## Computed volume per atom and density for crystals that contain lead

We calculated the volume per atom and density of 8 crystals that contain lead with PBEsol, using VASP, and collected the results in the table below. The mean atomic mass is set by the formula alone, not by the calculations.

| crystal | mean atomic mass (u) | volume per atom (Å³) | density (g/cm³) |
|---|---|---|---|
| Si3Pb3N8 (P-6) | 58.42 | 13.7 | 7.07 |
| Ba3PbO4 (Amm2) | 85.40 | 20.0 | 7.08 |
| MgSn2Pb3Se6 (P3m1) | 113.10 | 26.4 | 7.11 |
| HgSn2PbTe3Se (Amm2) | 138.37 | 30.3 | 7.59 |
| BaCuPbO4 (I4mm) | 67.44 | 13.7 | 8.16 |
| PbF2 (Pnma) | 81.73 | 15.7 | 8.64 |
| ZrHfPb2O6 (Amm2) | 78.01 | 14.2 | 9.11 |
| Au4PbBi (F-43m) | 200.68 | 20.9 | 15.91 |

- The mean volume per atom is 16.0 Å³ among the 3 crystals that contain oxygen and 21.4 Å³ among the others.
- Crystals with a higher mean atomic mass tend to have a larger volume per atom as well.
- The tendency does not hold for Au4PbBi and MgSn2Pb3Se6. With 200.68 u, Au4PbBi has a higher mean atomic mass than MgSn2Pb3Se6 (113.10 u), while its volume per atom, 20.9 Å³, is smaller than that of MgSn2Pb3Se6 (26.4 Å³).